Here we collect calculated electron affinity, ionisation energy and surface energy for 18 films with (010) faces that contain antimony. The calculations used PBE and were run in GPAW 26.7.0.

```
crystal            crystal structure    film  electron affinity (eV)  ionisation energy (eV)  surface energy (J/m²)
Ba2AlSb(010)                    Amm2   5.2 Å                    2.29                   2.381                   0.57
AlGaSbAs(010)                     Cm  10.5 Å                    3.84                   4.728                   0.48
AlGaIn2Sb4(010)                   Cm   9.1 Å                    3.86                   4.661                   0.40
AlIn4SbP4(010)                    Cm   8.4 Å                    3.89                   5.152                   0.53
Sb4Te3Se3(010)                  C2/m   8.3 Å                    3.99                   4.952                   0.17
Al3Ga2Sb2As3(010)                 Cm   8.4 Å                    4.02                   5.010                   0.55
GaIn2Sb3(010)                   Imm2  13.8 Å                    4.19                   4.451                   0.39
Ga3SbAs2(010)                   Imm2  18.8 Å                    4.21                   4.587                   0.57
Al2SbP(010)                       Cm   8.3 Å                    4.21                   5.241                   0.61
BiSb(010)                     P2_1/m   4.5 Å                    4.22                   4.232                   0.22
LiSbSe2(010)                      Cm   5.7 Å                    4.28                   5.066                   0.09
CuSbS2(010)                     Pnma   9.6 Å                    4.32                   5.031                   0.24
GaIn2Sb2As(010)                   Cm   6.7 Å                    4.37                   4.752                   0.43
Ga2InSb3(010)                   Imm2   6.7 Å                    4.49                   4.597                   0.44
In3Sb2As(010)                   Imm2  20.7 Å                    4.51                   4.566                   0.36
Ga3Sb2As(010)                   Imm2   6.4 Å                    4.64                   4.815                   0.50
Al5GaSb6(010)                     Cm   6.6 Å                    4.75                   4.837                   0.58
BiSbO4(010)                     Cmmm  11.2 Å                    5.16                   5.981                   0.36
```

The electron affinity is largest for BiSbO4(010) (5.16 eV) and smallest for Ba2AlSb(010) (2.29 eV). We see no clear trend connecting the electron affinity to the ionisation energy here. The mean electron affinity is 3.84 eV for the 7 crystals that contain aluminium and 4.40 eV for all others.